Below are the minimum direct gaps of 7 crystals of space group P2_1/m. They were calculated with RPBE. The program was SIESTA 5.4.2. The crystal structures had been relaxed beforehand with a different method, PBE. Mean atomic mass comes directly from the formula. The calculations do not produce it.

```
crystal  mean atomic mass (u)  minimum direct gap (eV)
LaLuO3                   72.4                    4.177
LaSbO3                   61.7                    2.054
LaYO3                    55.2                    4.210
LaAsO3                   52.4                    2.738
LaScO3                   46.4                    4.282
Ag2CO3                   46.0                    1.303
LaBO3                    39.5                    4.225
```

The largest minimum direct gap belongs to LaScO3. The smallest minimum direct gap belongs to Ag2CO3. Knowing the mean atomic mass of a crystal here says little about its minimum direct gap. LaScO3 has a mean atomic mass of 46.4 u, close to the 46.0 u of Ag2CO3. Its minimum direct gap of 4.282 eV is clearly apart from the 1.303 eV of Ag2CO3.